Results for point defects in crystals that contain platinum: maximum atomic spin moment, density of states near the Fermi level and outward shift of the neighbours

The following table gives the maximum atomic spin moment, density of states near the Fermi level and outward shift of the neighbours of 9 point defects in crystals that contain platinum. Every value in it was calculated with r2SCAN in the unnamed plane-wave code.

```
crystal   crystal structure                                                 defect  max. spin moment of an atom (μB)  DOS within 0.4 eV of the Fermi level (states/eV per atom)  mean outward shift of neighbours (Å)
MnPt5P               P4/mmm                           Mn vacancy, cell of 27 atoms                             4.269                                                       0.53                                 -0.02
MnPt7                 Fm-3m             Pt vacancy (site 1 of 3), cell of 31 atoms                             4.267                                                       0.98                                 -0.06
Sc2MnPt9             P4/mmm      Mn-on-Pt antisite (site 1 of 4), cell of 24 atoms                             4.195                                                       0.61                                 -0.02
MnPt8                I4/mmm  Pt vacancy (next to 1 Mn and 11 Pt), cell of 26 atoms                             4.162                                                       1.08                                 -0.05
FeNi6Pt               Fm-3m                           Pt vacancy, cell of 31 atoms                             3.288                                                       0.85                                 -0.04
Fe7Pt                 Im-3m            Fe vacancy (next to 8 Fe), cell of 31 atoms                             3.076                                                       0.51                                 -0.09
Al5Co4Pt             P4/mmm      Co-on-Al antisite (site 3 of 3), cell of 40 atoms                             2.223                                                       0.36                                 -0.02
Ti2VPt              Heusler                           Pt vacancy, cell of 31 atoms                             2.105                                                       0.71                                 -0.19
NbCo4Pt               F-43m                           Pt vacancy, cell of 23 atoms                             1.819                                                       0.89                                  0.00
```

Of the crystals in the table, the Pt vacancy in NbCo4Pt has the largest outward shift of the neighbours (0.00 Å) and the Pt vacancy in Ti2VPt the smallest (-0.19 Å). Here outward shift of the neighbours and density of states near the Fermi level do not follow each other in any obvious way.